This table gives calculated values, not measured ones: the surface energy, work function and mean nearest-neighbour distance of 10 films with (110) faces, obtained with PBEsol in VASP 6.6.1.

| crystal | crystal structure | film | surface energy (J/m²) | work function (eV) | mean nearest-neighbour distance (Å) |
|---|---|---|---|---|---|
| CrB4(110) | Immm | 4.9 Å | 2.7 | 5.28 | 1.75 |
| Fe2CoPd(110) | P4/mmm | 3.8 Å | 2.3 | 4.74 | 2.37 |
| Fe4Co(110) | I4/m | 13.3 Å | 3.0 | 4.17 | 2.41 |
| AlGaNiPd(110) | P4mm | 6.2 Å | 1.4 | 4.82 | 2.48 |
| WSiGe(110) | I4mm | 4.6 Å | 2.2 | 4.56 | 2.53 |
| LaTiSi2(110) | Pmn2_1 | 10.1 Å | 1.2 | 3.33 | 2.57 |
| Si2Sn(110) | I4/mmm | 11.8 Å | 0.7 | 4.22 | 2.63 |
| ScZrGa2(110) | Pmmm | 9.6 Å | 1.4 | 3.98 | 2.84 |
| LaGaSb2(110) | C222_1 | 8.5 Å | 0.9 | 4.48 | 2.85 |
| Sr(110) | bcc | 9.9 Å | 0.4 | 2.53 | 3.97 |

Where the mean nearest-neighbour distance is larger, the surface energy is mostly lower. Counter to this tendency, the surface energy of ScZrGa2(110) (1.4 J/m²) is higher than that of LaTiSi2(110) (1.2 J/m²), even though the mean nearest-neighbour distance of ScZrGa2(110) is larger (2.84 Å vs 2.57 Å). The surface energy ranges from 0.4 J/m² for Sr(110) to 3.0 J/m² for Fe4Co(110).